Crystals with the half-Heusler structure: lattice parameter a, elastic constant C12, Poisson's ratio and Debye temperature

The table lists lattice parameter a, elastic constant C12, Poisson's ratio and Debye temperature for 6 crystals with the half-Heusler structure, calculated with SevenNet-0+D3(BJ) in SevenNet.

| crystal | a (Å) | C12 (GPa) | Poisson's ratio | elastic Debye temperature (K) |
|---|---|---|---|---|
| TiNiSi | 5.5136 | 129 | 0.38 | 396.07 |
| TiNiGe | 5.6161 | 136 | 0.40 | 310.56 |
| TiNiSn | 5.8727 | 97 | 0.39 | 259.81 |
| TiPdGe | 5.8869 | 138 | 0.46 | 155.60 |
| HfPdGe | 6.0666 | 134 | 0.44 | 167.23 |
| ZrPdGe | 6.1056 | 133 | 0.44 | 191.94 |

Where the lattice parameter a is larger, the Debye temperature is usually lower. The trend fails for ZrPdGe against TiPdGe. Lattice parameter a: 6.1056 Å and 5.8869 Å. Debye temperature: 191.94 K and 155.60 K. So ZrPdGe has the larger lattice parameter a, yet its Debye temperature is higher. With almost equal lattice parameter a (5.8727 Å and 5.8869 Å), TiNiSn and TiPdGe still differ in Debye temperature, at 259.81 K and 155.60 K. ZrPdGe has the largest lattice parameter a in the table, 6.1056 Å, and TiNiSi the smallest, 5.5136 Å. TiNiSi 5.5136 Å, TiNiGe 5.6161 Å, TiNiSn 5.8727 Å: only one element changes, down the group, and the lattice parameter a grows with each step.